**Band gap and maximum zone-centre phonon frequency without LO shift for a set of crystals that contain oxygen**

This section collects band gap and maximum zone-centre phonon frequency without LO shift for 8 crystals that contain oxygen. The values are results of WC calculations carried out with SIESTA 5.4.2.

| crystal | band gap (eV) | max. phonon at Γ, no LO shift (cm⁻¹) |
|---|---|---|
| AlHO2 (Pmn2_1) | 6.1 | 1692 |
| ZnSiO3 (R32) | 3.3 | 803 |
| LaCuO2 (R-3m) | 2.4 | 643 |
| Ba2TiSiO6 (Fm-3m) | 2.3 | 709 |
| MgZnO2 (R3m) | 1.7 | 551 |
| PtAs2O6 (P-31m) | 0.0 | 532 |
| NiPdO2 (R-3m) | 0.0 | 633 |
| TiCuO2 (R-3m) | 0.0 | 682 |

There is a general tendency for the maximum zone-centre phonon frequency without LO shift to be higher in crystals whose band gap is larger. Not every pair follows the rule. For MgZnO2 the band gap is 1.7 eV and for TiCuO2 it is 0.0 eV, yet the maximum zone-centre phonon frequency without LO shift of MgZnO2 (551 cm⁻¹) is lower than that of TiCuO2 (682 cm⁻¹).